### Elastic constant C11, longitudinal speed of sound and density of crystals of space group Pm-3m

This entry lists 17 crystals of space group Pm-3m together with their elastic constant C11, longitudinal speed of sound and density, which I obtained from MACE-MPA-0 calculations in MACE.

```
crystal,C11 (GPa),longitudinal speed of sound (km/s),density (g/cm³)
Hf3VN4,474.5,6.09,12.0
ZrHf3C4,555.7,7.07,11.0
ZnNi3C,324.8,5.87,8.0
ZrIn3N4,235.4,5.69,7.8
TiIn3N4,254.6,6.12,7.5
La3InN,105.4,3.97,6.8
AlNi3C,333.5,6.41,6.7
Ge,150.3,4.06,6.1
Y3InO,127.0,4.75,5.9
Ba3SnO,73.8,3.64,5.5
Ba3GaO,54.4,3.26,5.0
Ba3PN,72.6,3.64,4.9
Sr3GaO,62.3,4.10,4.3
Sr3PN,77.6,4.30,3.9
SrB6,364.3,9.00,3.5
Na3IO,59.8,4.61,3.3
Ca3GaO,76.9,5.54,3.1
```

There is a tendency for the elastic constant C11 to be higher in crystals whose longitudinal speed of sound is higher, but it does not hold for every pair. An exception I find is Na3IO, whose longitudinal speed of sound (4.61 km/s) is higher than that of La3InN (3.97 km/s) while its elastic constant C11 (59.8 GPa) is lower than that of La3InN (105.4 GPa).

In the series Ca3GaO 76.9 GPa, Sr3GaO 62.3 GPa, Ba3GaO 54.4 GPa, where only one element changes down its group, the elastic constant C11 decreases every time. The elastic constant C11 ranges from 54.4 GPa for Ba3GaO to 555.7 GPa for ZrHf3C4. A similar longitudinal speed of sound does not mean a similar elastic constant C11 here: Hf3VN4 has 6.09 km/s and 474.5 GPa, TiIn3N4 has 6.12 km/s and 254.6 GPa.